This table lists the lattice parameter a, formation energy and density of 7 crystals of space group P4/nmm that contain arsenic, calculated with LDA in CP2K. Unlike the other columns, the mean atomic mass is obtained from the formula alone.

<table>
<tr><th>crystal</th><th>a (Å)</th><th>formation energy (eV/atom)</th><th>mean atomic mass (u)</th><th>density (g/cm³)</th></tr>
<tr><td>ZrCuSiAs</td><td>3.610</td><td>-0.697</td><td>64.44</td><td>6.941</td></tr>
<tr><td>ScCuAs2</td><td>3.731</td><td>-0.798</td><td>64.59</td><td>6.731</td></tr>
<tr><td>As2Se2O</td><td>3.658</td><td>-0.343</td><td>64.76</td><td>5.962</td></tr>
<tr><td>YCuAs2</td><td>3.834</td><td>-0.909</td><td>75.57</td><td>7.110</td></tr>
<tr><td>FeAgAs</td><td>3.808</td><td>-0.009</td><td>79.55</td><td>9.161</td></tr>
<tr><td>LaCuAs2</td><td>3.956</td><td>-0.899</td><td>88.08</td><td>7.369</td></tr>
<tr><td>As2Te</td><td>3.885</td><td>0.064</td><td>92.48</td><td>6.318</td></tr>
</table>

Crystals with a higher mean atomic mass tend to have a larger lattice parameter a as well, although the relation is not strict. As2Se2O and ScCuAs2 run against the tendency: with a mean atomic mass of 64.76 u against 64.59 u, As2Se2O has the higher mean atomic mass, whereas its lattice parameter a, 3.658 Å against 3.731 Å, is smaller. Moving down the group gives a lattice parameter a that increases without exception: ScCuAs2 3.731 Å, YCuAs2 3.834 Å, LaCuAs2 3.956 Å. Volumes obtained with LDA tend to be slightly smaller than measured ones, which makes the densities slightly too high.